For 9 crystals that contain calcium we calculated the band gaps with PBEsol in FLEUR, and the table collects those values. You get the mean atomic mass straight from the formula, so it isn't a calculated result.

```
crystal,mean atomic mass (u),band gap (eV)
CaTl (CsCl type),122.23,0.0
Ca2Bi (I4/mmm),96.38,0.0
CaCd2As2 (P-3m1),82.95,0.3
CaCdGeP2 (P6_3mc),57.41,0.0
SrCaHfGeO6 (F-43m),47.48,4.5
Ca2P (R-3m),37.04,0.0
SrCaF4 (Imma),33.95,6.8
Ca2ZnF6 (Immm),28.84,5.2
Ca2HN (R-3m),23.79,2.0
```

A crystal with a higher mean atomic mass here usually has a smaller band gap, though it isn't a strict rule. Not every crystal fits, though. CaCd2As2 has a mean atomic mass of 82.95 u against 37.04 u for Ca2P, but its band gap, at 0.3 eV, is larger than the 0.0 eV of Ca2P. Going by the trend, SrCaF4 has the higher mean atomic mass, 33.95 u against 23.79 u for Ca2HN, so one would expect the usual ordering in band gap. It does not hold here either, since 6.8 eV for SrCaF4 is larger than 2.0 eV for Ca2HN.